**Band gaps of crystals that contain magnesium**

Below are 14 crystals that contain magnesium. The band gaps in the table come from rSCAN calculations run in VASP 6.6.1. All geometries come from an earlier relaxation with PBE. The mean atomic mass is given by the composition, so it does not come out of the calculations.

```
crystal             mean atomic mass (u)  band gap (eV)
MgGeO2 (Cmc2_1)                     32.2          2.219
MgO (rock salt)                     20.2          5.324
Mg2ZrTiO6 (P4/mmm)                  28.4          1.699
MgAu4Sn (F-43m)                    155.1          0.000
MgCd5As4 (P-42m)                    88.6          0.000
MgZn4O5 (R3m)                       36.6          1.387
Mg5ZnO6 (C2/m)                      23.6          4.225
MgTiOs2C4 (P4mm)                    62.6          0.000
MgCo2CuN (P4/mmm)                   43.9          0.000
MgCu2Si2O6 (R-3)                    27.6          1.279
MgSn5As4 (P-42m)                    91.8          0.000
MgZnIn4O8 (F-43m)                   48.4          2.007
MgZnTe2 (P-4m2)                     86.2          1.952
MgCdSeS (R3m)                       61.9          1.221
```

There is a tendency for the mean atomic mass to be lower where the band gap is larger. The trend breaks for MgZnIn4O8 and MgCu2Si2O6. Although MgZnIn4O8 has the larger band gap of the two (2.007 eV and 1.279 eV), its mean atomic mass is higher, at 48.4 u against 27.6 u. The comparison of MgZnTe2 with MgCo2CuN likewise goes against the trend. The band gap of MgZnTe2 is larger (1.952 eV vs. 0.000 eV), yet the mean atomic mass of MgZnTe2 is higher (86.2 u vs. 43.9 u). Averaged over the 7 entries that contain oxygen, the band gap is 2.591 eV. The remaining crystals average 0.453 eV.